### Calculated effective electron mass and effective hole mass of crystals of four elements

For 7 crystals of four elements, the table gives the effective electron mass and effective hole mass as PBE+D3(BJ) calculations in VASP yield them. A prior relaxation with r2SCAN supplies the crystal structures for these calculations.

| crystal | structure | electron mass (mₑ) | hole mass (mₑ) |
|---|---|---|---|
| Cs2Pb2I5Br | I4/mmm | 0.173 | 0.145 |
| CsPbI2Br | P4/mmm | 0.174 | 0.146 |
| Cs2Pb2IBr5 | I4/mmm | 0.196 | 0.159 |
| ZnCdSiO4 | Imma | 0.283 | 1.065 |
| MgZnSiO4 | Imma | 0.344 | 1.139 |
| Zn4SiGe3N8 | P1 | 0.230 | 1.231 |
| LaLuAl2O6 | P-3m1 | 0.389 | 1.964 |

On the whole, the effective electron mass grows with the effective hole mass: where the effective hole mass is larger, the effective electron mass is mostly larger too. Zn4SiGe3N8 and ZnCdSiO4 run against this trend: Zn4SiGe3N8 has the larger effective hole mass (1.231 mₑ against 1.065 mₑ), yet its effective electron mass is smaller, 0.230 mₑ against 0.283 mₑ. A mean effective electron mass of 0.339 mₑ characterizes the 3 crystals that contain oxygen, while the remaining crystals average 0.193 mₑ.